## Elastic constant C11, volume per atom and maximum zone-centre phonon frequency without LO shift computed for a set of crystals of four elements

Listed below are 14 crystals of four elements with their elastic constant C11, volume per atom and maximum zone-centre phonon frequency without LO shift, all calculated with PBEsol using the unnamed code.

```
crystal            C11 (GPa)  volume per atom (Å³)  max. phonon at Γ, no LO shift (cm⁻¹)
B7Sb2As2P3 (R3m)       305.8                13.859                                   794
AlB4As2P3 (R3m)        249.9                13.940                                   758
HfMoSi2C4 (P3m1)       305.9                12.115                                   749
Ba2ZrPbO6 (Fm-3m)      264.4                15.064                                   746
TaNb2VC4 (I-4m2)       710.8                10.517                                   684
ZrTi2N2O (I4mm)        441.1                10.313                                   622
Ti3Al2RuN2 (P3m1)      282.2                12.912                                   605
Be2AlCuS4 (I-42m)      134.2                16.061                                   569
CuSiAsS (R3m)          152.8                18.704                                   548
Al3Ga2InP6 (P3m1)      144.7                21.119                                   458
ScCu2N2Cl (P-6m2)      198.4                12.559                                   409
TaAlCuAg (P4mm)        266.9                14.940                                   324
TiNbAlW (P4mm)         273.6                16.133                                   310
CdPbTeSe (R3m)          84.2                27.579                                   131
```

The elastic constant C11 tends to fall as the volume per atom rises across the table. The tendency does not hold for TiNbAlW and ScCu2N2Cl. Although TiNbAlW has a larger volume per atom, 16.133 Å³ against 12.559 Å³, its elastic constant C11 of 273.6 GPa is higher than the 198.4 GPa of ScCu2N2Cl. Calculations of this kind do not show whether all of these crystals can be made. Some of them exist only on paper.